### Crystals that contain scandium: formation energy and band gap

This table holds the formation energy and band gap of 9 crystals that contain scandium. The numbers come from rSCAN calculations run in VASP.

\begin{tabular}{lrrr}
\hline
crystal & structure & formation energy (eV/atom) & band gap (eV) \\
\hline
Sr2ScNbO6 & Pmm2 & -3.404 & 1.739 \\
Sr2ScNbO6 & P4/mmm & -3.333 & 1.029 \\
Ca2ScNbO6 & P4/mmm & -3.227 & 1.645 \\
ScInO3 & R3c & -2.851 & 3.488 \\
Sc3HfN4 & Pm-3m & -2.243 & 0.000 \\
LaSc6InN8 & C2/m & -1.721 & 0.000 \\
Sc3AlC & Pm-3m & -0.735 & 0.000 \\
MgScZn2 & Heusler & -0.336 & 0.000 \\
MgScCu2 & Heusler & -0.205 & 0.000 \\
\hline
\end{tabular}

Crystals with a higher formation energy tend to have a smaller band gap. Not all crystals follow it. ScInO3 has a higher formation energy than Sr2ScNbO6 (P4/mmm), -2.851 eV/atom versus -3.333 eV/atom. Its band gap, however, is larger: 3.488 eV versus 1.029 eV. Of all crystals in the table, MgScCu2 has the highest formation energy (-0.205 eV/atom). Sr2ScNbO6 (Pmm2) has the lowest formation energy (-3.404 eV/atom).